**Crystals with the rock-salt structure: calculated volume per atom and band gap**

Listed below are 15 crystals with the rock-salt structure together with their volume per atom and band gap, as calculated with PBEsol+D3 in SIESTA. Unlike the other columns, the mean atomic mass is not calculated but read off from the formula.

```
crystal	volume per atom (Å³)	mean atomic mass (u)	band gap (eV)
RbF	21.51	52	5.72
MgSe	20.24	52	1.89
NaCl	21.77	29	5.16
CaSe	24.92	60	2.04
CaS	22.06	36	2.13
NaBr	25.36	51	4.31
KCl	30.51	37	5.22
AlN	8.25	20	4.55
CsCl	40.71	84	5.00
KH	21.58	20	3.24
NaI	31.44	75	3.95
NaH	13.26	12	3.70
SrSe	29.39	83	2.31
KF	18.41	29	6.22
MgS	17.37	28	2.70
```

The volume per atom is largest for CsCl (40.71 Å³) and smallest for AlN (8.25 Å³). There is a general tendency for the mean atomic mass to be higher where the volume per atom is larger. One exception is CaS: its volume per atom of 22.06 Å³ is larger than that of MgSe (20.24 Å³), but its mean atomic mass, 36 u, is lower than the 52 u of MgSe. The same kind of deviation appears for KCl relative to CaSe. Here KCl has the larger volume per atom, 30.51 Å³ against 24.92 Å³, and yet a mean atomic mass of 37 u, which is lower than the value of 60 u for CaSe. A clear group trend appears in NaCl 21.77 Å³, NaBr 25.36 Å³, NaI 31.44 Å³, where the volume per atom increases step by step as one element moves down its group. With a volume per atom of 21.51 Å³ for RbF and 21.58 Å³ for KH, the two crystals are close in this respect, but their mean atomic mass values of 52 u and 20 u are clearly apart. As a rule, the band gaps from PBEsol+D3 fall below those found in measurements.